Computed maximum shift of a host atom and outward shift of the neighbours of selected gallium vacancies

The data set contains 8 gallium vacancies. For each, the maximum shift of a host atom and outward shift of the neighbours were calculated with r2SCAN, using VASP 6.6.1.

| crystal | crystal structure | defect | max. shift of a host atom (Å) | mean outward shift of neighbours (Å) |
|---|---|---|---|---|
| Ga5InSb4As2 | P3m1 | Ga vacancy (site 4 of 5), cell of 35 atoms | 0.38 | -0.28 |
| GaAlAs2 | P3m1 | Ga vacancy (site 1 of 3), cell of 35 atoms | 0.22 | -0.20 |
| Al3GaSb3As | R3m | Ga vacancy, cell of 31 atoms | 0.23 | -0.18 |
| Ga7Te10 | R32 | Ga vacancy (site 3 of 3), cell of 33 atoms | 1.26 | -0.12 |
| GaAs | R-3m | Ga vacancy, cell of 27 atoms | 0.56 | -0.03 |
| Al3Ga5N8 | P3m1 | Ga vacancy (site 5 of 5), cell of 47 atoms | 0.19 | 0.19 |
| GaInN2 | I-42d | Ga vacancy, cell of 31 atoms | 0.25 | 0.25 |
| Al2GaInN4 | I-4 | Ga vacancy, cell of 39 atoms | 0.27 | 0.27 |

The values of the maximum shift of a host atom and of the outward shift of the neighbours appear unrelated across these crystals. Of the crystals listed, 4 contain aluminium. Their mean maximum shift of a host atom is 0.23 Å, against 0.61 Å for the remainder. Within the table, the maximum shift of a host atom is largest for the Ga vacancy in Ga7Te10, at 1.26 Å, and smallest for the Ga vacancy in Al3Ga5N8, at 0.19 Å.